This entry collects elastic constant C33 and volume per atom of 8 crystals of space group P6_3/mmc. We calculated everything with MACE-MPA-0, using MACE. The mean atomic mass is not a calculated result. It follows directly from the formula.

```json
[
  {"crystal": "Zr2InSi", "C33 (GPa)": 175.7, "volume per atom (Å³)": 22.4, "mean atomic mass (u)": 81},
  {"crystal": "MgAlAu2", "C33 (GPa)": 131.8, "volume per atom (Å³)": 18.2, "mean atomic mass (u)": 111},
  {"crystal": "Al3Ge", "C33 (GPa)": 72.7, "volume per atom (Å³)": 17.0, "mean atomic mass (u)": 38},
  {"crystal": "Hf2RuC", "C33 (GPa)": 349.4, "volume per atom (Å³)": 15.2, "mean atomic mass (u)": 118},
  {"crystal": "YAlCo3Si", "C33 (GPa)": 241.7, "volume per atom (Å³)": 14.1, "mean atomic mass (u)": 53},
  {"crystal": "Hf4AlN3", "C33 (GPa)": 294.0, "volume per atom (Å³)": 13.6, "mean atomic mass (u)": 98},
  {"crystal": "Ta3RuC2", "C33 (GPa)": 385.7, "volume per atom (Å³)": 13.0, "mean atomic mass (u)": 111},
  {"crystal": "VCoP2", "C33 (GPa)": 333.4, "volume per atom (Å³)": 12.3, "mean atomic mass (u)": 43}
]
```

Of all crystals in the table, Ta3RuC2 has the highest elastic constant C33 (385.7 GPa) and Al3Ge the lowest elastic constant C33 (72.7 GPa). In most cases the crystal with the larger volume per atom has the lower elastic constant C33. Not every pair follows it. For Zr2InSi the volume per atom is 22.4 Å³ and for Al3Ge it is 17.0 Å³, but the elastic constant C33 of Zr2InSi (175.7 GPa) is higher than that of Al3Ge (72.7 GPa). On average, the elastic constant C33 is 185.1 GPa for the 4 crystals that contain aluminium and 311.0 GPa for the others.